Below are band gap, effective electron mass and volume per atom for 9 crystals of space group P-42m that contain oxygen. All numbers come from r2SCAN calculations run in VASP 6.6.1.

```
crystal	band gap (eV)	electron mass (mₑ)	volume per atom (Å³)
NaAgO	0.99	0.5	19.0
CaZnCd2O4	1.21	0.2	15.4
Ba3CaZr4O12	3.95	0.7	14.5
BaCa3Zr4O12	4.28	0.9	13.6
HfSn3O8	2.46	0.3	11.3
Zr3HfO8	4.68	0.9	11.2
ZrHf3O8	4.98	0.9	11.0
ZrHf2GeO8	4.46	1.6	10.6
ZrHf2SiO8	4.38	2.1	10.4
```

At 19.0 Å³, the volume per atom of NaAgO is the largest in the set, while ZrHf2SiO8 sits at the bottom with 10.4 Å³. The effective electron mass mostly runs against the volume per atom here, with some exceptions. Not every pair fits. Ba3CaZr4O12 has 14.5 Å³ for the volume per atom and HfSn3O8 has 11.3 Å³, but the effective electron mass of Ba3CaZr4O12 (0.7 mₑ) is larger than that of HfSn3O8 (0.3 mₑ).